This table contains calculated band gaps for 9 crystals that contain boron. Method: HSE06. Program: the unnamed code. The crystal structures were relaxed beforehand with PBE+D3(BJ). Mean atomic masses are taken from the formulas, not from the calculations.

```
crystal           mean atomic mass (u)  band gap (eV)
AlB2Sb3 (P-6m2)                   69.0            0.0
AlB3Sb2P2 (Pmm2)                  45.6            0.0
B4SbN3 (Pmm2)                     25.9            0.0
AlB3P4 (P-6m2)                    22.9            1.0
B4AsN3 (Pmm2)                     20.0            1.2
AlBN2 (Cm)                        16.5            0.0
B4PN3 (P-6m2)                     14.5            0.4
B4PN3 (Pmm2)                      14.5            2.1
AlB5N6 (Amm2)                     13.8            3.8
```

Along the series B4PN3 (Pmm2) 2.1 eV, B4AsN3 1.2 eV, B4SbN3 0.0 eV, the band gap decreases at each step down the group. Crystals with a larger band gap tend to have a lower mean atomic mass. Against the trend, AlB3P4, although its band gap (1.0 eV) is larger than that of AlBN2 (0.0 eV), has a mean atomic mass of 22.9 u, which is higher than the 16.5 u of AlBN2. For the 3 entries that contain antimony, the mean band gap is 0.0 eV, compared with 1.4 eV for all other entries.